Crystals that contain mercury: Debye temperature, shear modulus and density

For 13 crystals that contain mercury, the Debye temperature, shear modulus and density were calculated with Stillinger-Weber, using LAMMPS 22 Jul 2025, and are listed in the table.

| crystal | structure | elastic Debye temperature (K) | shear modulus (GPa) | density (g/cm³) |
|---|---|---|---|---|
| Cd2Hg6SeS7 | Cm | 221.75 | 27.1 | 7.1 |
| Cd2Hg2TeSeS2 | Amm2 | 210.71 | 24.7 | 6.7 |
| CdHg5Te3S3 | P3m1 | 165.47 | 17.6 | 7.6 |
| Hg2SeS | Pmn2_1 | 182.86 | 21.3 | 8.0 |
| ZnCdHgS3 | Imm2 | 260.59 | 28.1 | 5.7 |
| Hg4TeSe2S | Pm | 163.04 | 18.1 | 8.1 |
| Hg3Te2S | P3m1 | 151.43 | 16.1 | 8.1 |
| Zn2Hg3Se2S3 | R3m | 232.86 | 27.6 | 6.8 |
| ZnCd8Hg3Se10S2 | P1 | 239.66 | 29.2 | 6.2 |
| ZnCd2HgSe2S2 | R3m | 267.21 | 32.8 | 5.9 |
| ZnHg3S4 | P6_3mc | 206.56 | 21.9 | 7.0 |
| Hg8Te7Se | Pmm2 | 140.98 | 14.8 | 8.1 |
| Hg4TeSeS2 | Pmm2 | 169.97 | 19.0 | 8.0 |

On the whole, the Debye temperature and the shear modulus rise together: a higher Debye temperature mostly goes with a higher shear modulus. Compare CdHg5Te3S3 with Hg4TeSe2S: the Debye temperature is 165.47 K for CdHg5Te3S3 and 163.04 K for Hg4TeSe2S, so CdHg5Te3S3 has the higher Debye temperature. Its shear modulus, however, is lower, 17.6 GPa against 18.1 GPa. The 5 crystals that contain zinc have a mean Debye temperature of 241.38 K, while the others have a mean of 175.78 K.